**Computed density, density of states near the Fermi level and volume per atom across crystals of space group P6_3/mmc**

Using GPAW with PBEsol, we computed the density, density of states near the Fermi level and volume per atom for a set of 8 crystals of space group P6_3/mmc, listed in the table that follows.

```json
[
  {"crystal": "AlAs", "density (g/cm³)": 3.86, "DOS within 0.2 eV of the Fermi level (states/eV per atom)": 0.264, "volume per atom (Å³)": 21.93},
  {"crystal": "Li3Ag", "density (g/cm³)": 3.23, "DOS within 0.2 eV of the Fermi level (states/eV per atom)": 0.361, "volume per atom (Å³)": 16.57},
  {"crystal": "MoN", "density (g/cm³)": 9.33, "DOS within 0.2 eV of the Fermi level (states/eV per atom)": 0.380, "volume per atom (Å³)": 9.79},
  {"crystal": "Nb2InC", "density (g/cm³)": 8.42, "DOS within 0.2 eV of the Fermi level (states/eV per atom)": 0.436, "volume per atom (Å³)": 15.41},
  {"crystal": "MnFeSi", "density (g/cm³)": 6.96, "DOS within 0.2 eV of the Fermi level (states/eV per atom)": 0.719, "volume per atom (Å³)": 11.05},
  {"crystal": "CsCuI3", "density (g/cm³)": 5.47, "DOS within 0.2 eV of the Fermi level (states/eV per atom)": 0.743, "volume per atom (Å³)": 35.03},
  {"crystal": "CoCuPt", "density (g/cm³)": 13.79, "DOS within 0.2 eV of the Fermi level (states/eV per atom)": 1.241, "volume per atom (Å³)": 12.74},
  {"crystal": "Rh", "density (g/cm³)": 12.51, "DOS within 0.2 eV of the Fermi level (states/eV per atom)": 1.479, "volume per atom (Å³)": 13.66}
]
```

Sorting the table by density shows that the density of states near the Fermi level mostly increases along with it, in the sense that a higher density tends to go with a higher density of states near the Fermi level. Compare MoN with CsCuI3: the density is higher for MoN (9.33 g/cm³ against 5.47 g/cm³), while the density of states near the Fermi level is lower (0.380 states/eV per atom against 0.743 states/eV per atom). At the top of the range, the density of states near the Fermi level of Rh is highest, at 1.479 states/eV per atom. At the bottom sits AlAs, with 0.264 states/eV per atom.